## Calculated values of band gaps for crystals of space group P6_3/mmc

We calculated the band gaps of 6 crystals of space group P6_3/mmc with mBJ, using VASP 6.6.1, and collect the results in the table below. All calculations were performed on structures that had previously been relaxed with r2SCAN. Unlike the other columns, the mean atomic mass does not result from the calculations and is obtained from the formula alone.

| crystal | mean atomic mass (u) | band gap (eV) |
|---|---|---|
| C | 12.01 | 5.345 |
| AlInCd2O5 | 49.62 | 1.863 |
| LiNbO2 | 32.96 | 1.889 |
| YInCd2O5 | 56.50 | 2.695 |
| AlBiO3 | 56.79 | 2.619 |
| CaHfO3 | 53.31 | 5.219 |

Across the crystals listed, the band gap gives no reliable indication of the mean atomic mass. The band gap ranges from 1.863 eV for AlInCd2O5 to 5.345 eV for C.